Crystals that contain tungsten compared by density and mean nearest-neighbour distance

The following table collects calculated density and mean nearest-neighbour distance for 12 crystals that contain tungsten. We obtain them with rSCAN in GPAW. The mean atomic mass in the table follows from the formula rather than from the calculations.

| crystal | density (g/cm³) | mean nearest-neighbour distance (Å) | mean atomic mass (u) |
|---|---|---|---|
| WS3 (ReO3 type) | 4.6 | 2.331 | 70.0 |
| TiNbW2O8 (Pmmm) | 7.9 | 1.979 | 53.0 |
| Ti2WMoCN (Imm2) | 8.9 | 2.037 | 66.9 |
| VWGe4 (Pmc2_1) | 9.5 | 2.568 | 87.6 |
| TiWAs2 (Imm2) | 9.7 | 2.549 | 95.4 |
| WSi2 (I4/mmm) | 9.9 | 2.592 | 80.0 |
| NbWMo2 (Heusler) | 12.1 | 2.757 | 117.2 |
| RuWMo2 (Heusler) | 13.0 | 2.707 | 119.2 |
| WN (wurtzite) | 14.1 | 1.989 | 98.9 |
| TaWMo2 (Heusler) | 14.3 | 2.758 | 139.2 |
| TaW (CsCl type) | 18.0 | 2.795 | 182.4 |
| TaW3 (Fm-3m) | 18.7 | 2.766 | 183.1 |

The smallest mean nearest-neighbour distance belongs to TiNbW2O8 (1.979 Å), the largest mean nearest-neighbour distance to TaW (2.795 Å). Crystals with a larger mean nearest-neighbour distance mostly have a higher mean atomic mass as well. The tendency does not hold for WSi2 and WN. Although WSi2 has a larger mean nearest-neighbour distance (2.592 Å against 1.989 Å), its mean atomic mass is lower than that of WN (80.0 u against 98.9 u). With 2.757 Å and 2.766 Å, NbWMo2 and TaW3 almost match in mean nearest-neighbour distance, yet they reach a mean atomic mass of 117.2 u and 183.1 u.